We calculated the density of states near the Fermi level and maximum atomic spin moment of 18 crystals of two elements with PBE in the unnamed plane-wave code. The results are collected in the table below.

```
crystal,structure,DOS within 0.2 eV of the Fermi level (states/eV per atom),max. spin moment of an atom (μB)
CoPd,CsCl type,1.6,2.027
FeNi,CsCl type,1.6,2.804
MnCo3,Cmmm,1.6,2.232
CaNi5,P6/mmm,1.2,0.531
Cu3Ru,Fm-3m,1.1,1.060
Fe2Ni5,Immm,1.0,2.704
FeCo3,Cu3Au type,1.0,2.635
V2O3,R-3c,0.9,1.077
FeNi,R-3m,0.9,2.565
Co3Ge2,P-6m2,0.9,0.909
Co9Rh,Amm2,0.9,1.769
FeNi3,Pmmn,0.9,2.816
FeGe,P2_13,0.9,1.153
FeAu7,Im-3m,0.8,3.030
FeCo2,I4/mmm,0.8,2.602
Co3Mo,P6_3/mmc,0.8,0.401
Fe3Ge,Cu3Au type,0.7,2.193
MnB2,P6/mmm,0.3,1.721
```

The largest maximum atomic spin moment in the table belongs to FeAu7 (3.030 μB), and the smallest to Co3Mo (0.401 μB). The density of states near the Fermi level does not follow the maximum atomic spin moment in any clear way for these crystals. The maximum atomic spin moment of MnCo3 is 2.232 μB and that of Fe3Ge is 2.193 μB, almost the same. Their densities of states near the Fermi level, 1.6 states/eV per atom and 0.7 states/eV per atom, differ clearly. The mean maximum atomic spin moment is 2.500 μB for the 9 crystals that contain iron and 1.303 μB for the crystals that do not.